### Table of maximum shift of a host atom and outward shift of the neighbours for point defects in crystals that contain nitrogen

Calculated maximum shift of a host atom and outward shift of the neighbours are given here for 17 point defects in crystals that contain nitrogen. The method is MACE-MPA-0, and the program is MACE.

```
crystal   crystal structure                                                                             defect  max. shift of a host atom (Å)  mean outward shift of neighbours (Å)
Sn3N4                P6_3/m                                                       Sn vacancy, cell of 27 atoms                           0.80                                  0.10
Ga3InN4                  Pm                                         Ga vacancy (site 3 of 3), cell of 31 atoms                           0.31                                  0.22
AlN                wurtzite                                                       Al vacancy, cell of 47 atoms                           0.25                                  0.22
Mg3H3N                Pm-3m                                                       Mg vacancy, cell of 55 atoms                           0.24                                  0.17
AlBN2                  P3m1         Al-on-B antisite, −1% biaxial strain in the (0001) plane, cell of 36 atoms                           0.21                                  0.21
Zr7HfN8                C2/m                                         Zr vacancy (site 1 of 4), cell of 31 atoms                           0.13                                  0.07
Ti2Mo2CN              I-4m2                                                       Ti vacancy, cell of 29 atoms                           0.11                                 −0.05
ScAl3N4                Pmm2                                N vacancy (next to 3 Al and 1 Sc), cell of 31 atoms                           0.11                                 −0.03
TiNbCN               P4/mmm                                                  N-on-C antisite, cell of 32 atoms                           0.09                                  0.05
GaAlN2                 P3m1                                          N vacancy (site 6 of 6), cell of 47 atoms                           0.08                                 −0.04
MgGeN2                 P3m1                                                       Mg vacancy, cell of 35 atoms                           0.08                                 −0.02
NbN               NiAs type                                                       Nb vacancy, cell of 35 atoms                           0.07                                  0.06
Hf2CN                  R-3m                                                        N vacancy, cell of 27 atoms                           0.07                                  0.06
Al2GaN3              Cmc2_1                                         N vacancy (next to 4 Al), cell of 23 atoms                           0.06                                 −0.05
WMoN2                  P3m1  N vacancy (site 4 of 4), −2% biaxial strain in the (0001) plane, cell of 31 atoms                           0.06                                 −0.05
WMoN                  I-4m2                                                 Mo-on-W antisite, cell of 30 atoms                           0.04                                  0.02
ZrHf2CN2              P-3m1                                                  C-on-N antisite, cell of 24 atoms                           0.02                                 −0.01
```

In most pairs of crystals, the one with the larger outward shift of the neighbours also has the larger maximum shift of a host atom. Compare the Mo-on-W antisite in WMoN with the Ti vacancy in Ti2Mo2CN. The outward shift of the neighbours of the Mo-on-W antisite in WMoN is larger: 0.02 Å against −0.05 Å. The maximum shift of a host atom of the Mo-on-W antisite in WMoN is smaller: 0.04 Å against 0.11 Å. The Nb vacancy in NbN and the N vacancy in ScAl3N4 likewise run against the tendency. The outward shift of the neighbours of the Nb vacancy in NbN, 0.06 Å, is larger than that of the N vacancy in ScAl3N4, −0.03 Å. The maximum shift of a host atom of the Nb vacancy in NbN, 0.07 Å, is still smaller than that of the N vacancy in ScAl3N4, 0.11 Å. Averaged over the 3 crystals that contain molybdenum, the outward shift of the neighbours is −0.03 Å. Averaged over the others, it is 0.07 Å.